A table of calculated minimum direct gap, formation energy, mean nearest-neighbour distance and density for crystals that contain indium

Using the unnamed code and PBEsol, we determined the minimum direct gap, formation energy, mean nearest-neighbour distance and density of 15 crystals that contain indium. The table summarizes these results.

| crystal | structure | minimum direct gap (eV) | formation energy (eV/atom) | mean nearest-neighbour distance (Å) | density (g/cm³) |
|---|---|---|---|---|---|
| Ga3In2N5 | R3m | 0.2 | -0.2716 | 1.9914 | 6.5 |
| ZnInAsTe | R3m | 0.2 | -0.2884 | 2.5278 | 5.7 |
| YGa2InN4 | I-4m2 | 0.3 | -0.4207 | 2.0630 | 7.1 |
| AlInB2P4 | Amm2 | 0.3 | -0.0900 | 2.1323 | 3.6 |
| AlGa2InAs4 | Amm2 | 0.3 | -0.2950 | 2.4737 | 5.0 |
| InAlSb2 | Pmc2_1 | 0.5 | -0.0848 | 2.7002 | 5.0 |
| AlIn5As2P4 | Cm | 0.6 | -0.2520 | 2.4843 | 4.8 |
| Al3In3SbAs3P2 | P31m | 0.7 | -0.2723 | 2.4897 | 4.5 |
| AlGa2InP4 | R3m | 0.9 | -0.3754 | 2.3841 | 3.9 |
| ScInN2 | P4/mmm | 0.9 | -0.8766 | 2.2745 | 6.5 |
| In2CdO4 | spinel | 1.0 | -1.5028 | 2.1878 | 6.9 |
| Al2GaInP4 | R3m | 1.3 | -0.4221 | 2.3791 | 3.5 |
| InS | Pnnm | 1.5 | -0.5460 | 2.5171 | 5.3 |
| LiInTe2 | I-42d | 1.5 | -0.5794 | 2.7445 | 4.8 |
| Mg2GaIn3O8 | R-3m | 2.0 | -1.9804 | 2.0451 | 5.7 |

In general, a larger minimum direct gap went together with a lower formation energy, although not in every case. The tendency did not hold for InAlSb2 compared with ZnInAsTe: with a larger minimum direct gap (0.5 eV against 0.2 eV), InAlSb2 had a higher formation energy, -0.0848 eV/atom against -0.2884 eV/atom.